The following table gives calculated values of surface energy, minimum direct gap and electron affinity for 15 films with (110) faces. All values were obtained with PBE in VASP.

```
crystal	crystal structure	film	surface energy (J/m²)	minimum direct gap (eV)	electron affinity (eV)
CsTlBrCl(110)	P4mm	10.3 Å	0.07	3.186	2.023
KBH4(110)	F-43m	11.9 Å	0.20	5.237	1.220
InBi(110)	zinc blende	9.7 Å	0.25	0.169	3.976
GaBi(110)	zinc blende	4.6 Å	0.26	1.009	3.788
InSb(110)	zinc blende	18.8 Å	0.36	0.250	4.254
PtSnSe4(110)	Imma	10.9 Å	0.38	0.445	5.115
Li2Se(110)	antifluorite	4.3 Å	0.40	3.192	2.027
LiGaO2(110)	P4/mmm	6.4 Å	0.42	0.917	5.158
SnO2(110)	I-42d	10.3 Å	0.44	1.712	6.072
BaTe(110)	rock salt	22.6 Å	0.50	1.318	2.669
Ta2O5(110)	Cmmm	14.9 Å	0.59	2.799	4.148
Ba2ZnMoO6(110)	Fm-3m	5.8 Å	0.66	2.257	3.164
LaOF(110)	half-Heusler	6.1 Å	0.72	3.447	1.128
GaP(110)	zinc blende	13.6 Å	0.75	1.670	4.268
Ba2CaMoO6(110)	Fm-3m	9.0 Å	0.86	1.940	3.219
```

As a rule, though with some exceptions, the crystals with a larger minimum direct gap are those with a smaller electron affinity. SnO2(110) departs from this tendency. Its minimum direct gap is larger than that of InBi(110) (1.712 eV against 0.169 eV), yet its electron affinity is larger (6.072 eV against 3.976 eV). Another such case is that of Ta2O5(110) and BaTe(110). The minimum direct gap of Ta2O5(110), 2.799 eV, is larger than that of BaTe(110), 1.318 eV, whereas the electron affinity of Ta2O5(110) (4.148 eV) is larger than that of BaTe(110) (2.669 eV). The minimum direct gap ranges from 0.169 eV for InBi(110) to 5.237 eV for KBH4(110).